For 12 crystals of space group P4/mmm that contain chlorine, I calculated the volume per atom and electronic permittivity with PBE in VASP. The results are in the table below. The mean atomic mass is simply derived from the formula and is not a calculated result.

```
crystal    volume per atom (Å³)  mean atomic mass (u)  electronic relative permittivity
LuBi2ClO4                 16.99                  86.5                              5.45
KTlCl2                    33.65                  78.6                              3.24
YBi2ClO4                  17.23                  75.8                              5.50
CsRbCl2                   34.60                  72.3                              2.67
CsCaBrCl2                 34.59                  64.8                              2.79
CsKCl2                    39.28                  60.7                              2.32
LiAgBrCl                  21.92                  57.5                              4.24
Ca6BiPCl6                 29.05                  49.5                              4.56
LiAgCl2                   20.42                  46.4                              3.95
Li2ICl                    22.69                  44.1                              3.49
Ca6SbPCl6                 28.62                  43.3                              4.46
Ca6AsPCl6                 27.13                  39.9                              4.42
```

At 5.50, the electronic permittivity of YBi2ClO4 is the highest in the table. That of CsKCl2, at 2.32, is the lowest. There is a general tendency for the volume per atom to be smaller where the electronic permittivity is higher. For Ca6BiPCl6 and LiAgCl2 the tendency is reversed. The electronic permittivity is 4.56 for Ca6BiPCl6 and 3.95 for LiAgCl2, while the volume per atom is 29.05 Å³ and 20.42 Å³, so that the volume per atom of Ca6BiPCl6 is larger despite its higher electronic permittivity. The electronic permittivity increases steadily down the group in the series Ca6AsPCl6 4.42, Ca6SbPCl6 4.46, Ca6BiPCl6 4.56. The mean electronic permittivity is 2.59 for the 3 crystals that contain caesium, against 4.37 for the rest.